# Exercise: mean nearest-neighbour distance, formation energy and density across crystals that contain tellurium

In this exercise we work with 8 crystals that contain tellurium, whose mean nearest-neighbour distance, formation energy and density were computed at the rev-vdW-DF2 level in VASP 6.6.1. Mean atomic masses need no calculation of this kind, since they follow from the formula.

| crystal | mean nearest-neighbour distance (Å) | formation energy (eV/atom) | mean atomic mass (u) | density (g/cm³) |
|---|---|---|---|---|
| CdSiTe2Se (R3m) | 2.78 | -0.09 | 95 | 6.04 |
| GeSnTe2 (Pmn2_1) | 2.89 | -0.16 | 112 | 6.19 |
| NbGe2SbTe5 (P3m1) | 2.85 | -0.09 | 111 | 6.55 |
| WTeO6 (Pmma) | 1.86 | -1.41 | 51 | 6.86 |
| Ta4TeS7 (R3m) | 2.50 | -1.08 | 90 | 7.25 |
| V3WTe6Se2 (P3m1) | 2.66 | -0.32 | 105 | 7.34 |
| Mo4Te5Se3 (Cm) | 2.62 | -0.39 | 105 | 7.40 |
| Re2Te3S (P3m1) | 2.61 | 0.10 | 131 | 9.45 |

The formation energy ranges from -1.41 eV/atom for WTeO6 up to 0.10 eV/atom for Re2Te3S. As a rule, though not without exceptions, a higher mean atomic mass goes together with a higher formation energy in this table. GeSnTe2 runs against this trend. Its mean atomic mass is higher than that of CdSiTe2Se (112 u against 95 u), yet its formation energy is lower (-0.16 eV/atom against -0.09 eV/atom).